The table lists the minimum optical phonon frequency and mean nearest-neighbour distance of 8 crystals that contain tin, calculated with PBEsol in VASP. Unlike the other columns, the mean atomic mass comes from the formula alone and was not calculated.

```
crystal,min. optical phonon at Γ (cm⁻¹),mean nearest-neighbour distance (Å),mean atomic mass (u)
Al2CdSnSb4 (Cm),24.9,2.698,96.5
SrSnS2 (Pmm2),-92.8,2.842,67.6
CoNiCuSn (F-43m),158.9,2.552,75.0
Cs2GeSnI6 (P4/m),-99.7,3.163,121.9
K2GeSnO4 (C2),43.5,2.053,41.7
BeSnS2 (P3m1),59.0,2.267,48.0
Si7SnC8 (P3m1),78.0,1.896,25.7
GeSnTeS (P4/mmm),-147.0,2.900,87.8
```

Crystals with a larger mean nearest-neighbour distance tend to have a higher mean atomic mass as well, though not without exception. Compare SrSnS2 with Al2CdSnSb4: the mean nearest-neighbour distance is larger for SrSnS2 (2.842 Å) than for Al2CdSnSb4 (2.698 Å), while the mean atomic mass of SrSnS2 (67.6 u) is lower than that of Al2CdSnSb4 (96.5 u). This is an exception to the tendency. With 3.163 Å, the mean nearest-neighbour distance of Cs2GeSnI6 is the largest in the table. The mean nearest-neighbour distance of Si7SnC8, 1.896 Å, is the smallest. Any negative frequency in this table is an imaginary frequency. It indicates that this form of the structure is not stable.